# Computed values of lattice parameter a, formation energy and density for crystals of space group P-6m2 that contain fluorine

The following table holds calculated lattice parameter a, formation energy and density for 6 crystals of space group P-6m2 that contain fluorine. The calculations used PBEsol and were run in GPAW.

```
crystal     a (Å)  formation energy (eV/atom)  density (g/cm³)
Rb4PF       5.509                     -0.8083            3.357
KCdCO3F     5.028                     -1.7709            3.971
SnPF        4.191                     -0.5954            5.845
Ba2Hf2P3F3  6.534                     -1.9257            5.919
SnSbF       4.509                     -0.7564            7.169
SnBiF       4.634                     -0.7798            8.967
```

In most cases, where the formation energy is higher, the lattice parameter a is smaller. Rb4PF and KCdCO3F depart from this pattern. The formation energy is higher for Rb4PF (-0.8083 eV/atom) than for KCdCO3F (-1.7709 eV/atom), yet the lattice parameter a of Rb4PF, at 5.509 Å, is larger than the 5.028 Å found for KCdCO3F. The mean lattice parameter a is 4.445 Å for the 3 crystals that contain tin and 5.690 Å for the others. The lattice parameter a ranges from 4.191 Å for SnPF to 6.534 Å for Ba2Hf2P3F3.